I ran PBE calculations in FLEUR MaX-R8.1 for 8 crystals of space group P-31m that contain oxygen. The table gives their band gaps. The geometries come from an earlier relaxation with PBEsol. That is not the method behind the values here. The mean atomic mass is simply taken from the composition.

| crystal | mean atomic mass (u) | band gap (eV) |
|---|---|---|
| NiP2O6 | 24.1 | 1.51 |
| NiAs2O6 | 33.8 | 1.24 |
| NiSb2O6 | 44.2 | 0.87 |
| GeSb2O6 | 45.8 | 1.53 |
| ScGa2In3Cu6O12 | 45.9 | 0.66 |
| SrSb2O6 | 47.5 | 3.03 |
| SrBi2O6 | 66.8 | 1.33 |
| Sn6O | 104.0 | 0.00 |

- For band gap, SrSb2O6 is at the top with 3.03 eV. Sn6O is at the bottom with 0.00 eV.
- Mean atomic mass and band gap don't seem to be related here in any clear way.
- Split the table by whether the crystals contain antimony. The 3 that do average 1.81 eV in band gap, the others 0.95 eV.